## Elastic constant C44 and minimum optical phonon frequency in crystals that contain barium

The table lists the elastic constant C44 and minimum optical phonon frequency of 8 crystals that contain barium, calculated with PBE in VASP.

| crystal | C44 (GPa) | min. optical phonon at Γ (cm⁻¹) |
|---|---|---|
| CsBaI3 (cubic perovskite) | 2 | -26.03 |
| Ba3Sb (Fm-3m) | 8 | 36.45 |
| BaCd3Te4 (Pm-3m) | 8 | -47.04 |
| BaCd3S4 (Pm-3m) | 21 | -84.85 |
| BaIn2SbP (P6_3mc) | 24 | 29.42 |
| BaPbO2 (P4/mmm) | 35 | -235.83 |
| BaLaGaO4 (I4mm) | 52 | 59.35 |
| Ba2TaInO6 (P4/mmm) | 70 | -151.42 |

- Ba2TaInO6 has the highest elastic constant C44 in the table, 70 GPa. The lowest value, 2 GPa, belongs to CsBaI3.
- The minimum optical phonon frequency does not vary in any consistent way with the elastic constant C44 among these crystals.
- The 3 crystals in the table that contain oxygen differ in mean elastic constant C44 from the others: 52 GPa compared with 13 GPa.

The phonon frequencies in the table include negative values, which stand for imaginary frequencies. The structure is accordingly not stable in this form.